For this part of the report we calculated the elastic constant C44, elastic constant C12, elastic constant C33 and formation energy of 7 crystals that contain arsenic using PET-MAD-S 1.6 in UPET 0.3.1, and the results are collected in the table.

| crystal | structure | C44 (GPa) | C12 (GPa) | C33 (GPa) | formation energy (eV/atom) |
|---|---|---|---|---|---|
| LiPbAs | P4_2/mmc | 3.54 | 21.4 | 44.86 | -0.2604 |
| AlGa3In4Sb4As4 | R3m | 24.16 | 34.0 | 101.46 | -0.3214 |
| NaAsBrN | R3m | 33.05 | 388.7 | 101.88 | -0.2221 |
| LuWAs3 | R-3c | 54.51 | 173.8 | 130.47 | -0.3004 |
| Al4Sb2AsP | P3m1 | 28.71 | 41.2 | 132.43 | -0.3946 |
| Al3Ga4As4P3 | R3m | 37.91 | 41.9 | 146.07 | -0.5477 |
| Al4AsP2N | R3m | 46.85 | 69.4 | 213.75 | -0.6396 |

Most of the time, the crystals whose formation energy is higher are the ones whose elastic constant C33 is lower. This does not hold for NaAsBrN and LiPbAs, though: the formation energy of NaAsBrN is higher (-0.2221 eV/atom compared with -0.2604 eV/atom), yet its elastic constant C33 is higher than that of LiPbAs (101.88 GPa compared with 44.86 GPa). The formation energy ranges from -0.6396 eV/atom for Al4AsP2N up to -0.2221 eV/atom for NaAsBrN.